## Calculated ionisation energy and minimum direct gap for films with (100) faces

We calculated ionisation energy and minimum direct gap for 9 films with (100) faces with HSE06@PBE, using GPAW. The table gives the results. The calculations use structures relaxed with PBE.

```json
[
  {"crystal": "AlGa2SbAs2(100)", "crystal structure": "I-4m2", "film": "4.2 Å", "ionisation energy (eV)": 5.32, "minimum direct gap (eV)": 1.626},
  {"crystal": "Al6Sb2AsP3(100)", "crystal structure": "C2", "film": "12.3 Å", "ionisation energy (eV)": 5.60, "minimum direct gap (eV)": 1.518},
  {"crystal": "Ga2AsP(100)", "crystal structure": "C2/m", "film": "6.6 Å", "ionisation energy (eV)": 5.82, "minimum direct gap (eV)": 2.274},
  {"crystal": "GaInN2(100)", "crystal structure": "Pmn2_1", "film": "5.1 Å", "ionisation energy (eV)": 6.14, "minimum direct gap (eV)": 1.489},
  {"crystal": "ZrO2(100)", "crystal structure": "P4_2/nmc", "film": "16.3 Å", "ionisation energy (eV)": 6.86, "minimum direct gap (eV)": 5.485},
  {"crystal": "AlGaS3(100)", "crystal structure": "C2/m", "film": "15.1 Å", "ionisation energy (eV)": 6.92, "minimum direct gap (eV)": 2.655},
  {"crystal": "AlGaO3(100)", "crystal structure": "–", "film": "12 Å, Al at the surface", "ionisation energy (eV)": 8.19, "minimum direct gap (eV)": 4.738},
  {"crystal": "SnO2(100)", "crystal structure": "I-4", "film": "10.0 Å", "ionisation energy (eV)": 9.31, "minimum direct gap (eV)": 3.391},
  {"crystal": "GeO2(100)", "crystal structure": "Pbcn", "film": "4.4 Å", "ionisation energy (eV)": 9.41, "minimum direct gap (eV)": 3.783}
]
```

A higher ionisation energy generally goes with a larger minimum direct gap in this set. Against this tendency, SnO2(100) has a higher ionisation energy than ZrO2(100) (9.31 eV against 6.86 eV) and still a smaller minimum direct gap (3.391 eV against 5.485 eV). ZrO2(100) and AlGaS3(100) have nearly the same ionisation energy (6.86 eV and 6.92 eV) but clearly different minimum direct gap (5.485 eV and 2.655 eV). The mean ionisation energy is 8.44 eV for the 4 crystals that contain oxygen and 5.96 eV for the remainder. Of the crystals listed, GeO2(100) has the highest ionisation energy (9.41 eV) and AlGa2SbAs2(100) the lowest ionisation energy (5.32 eV).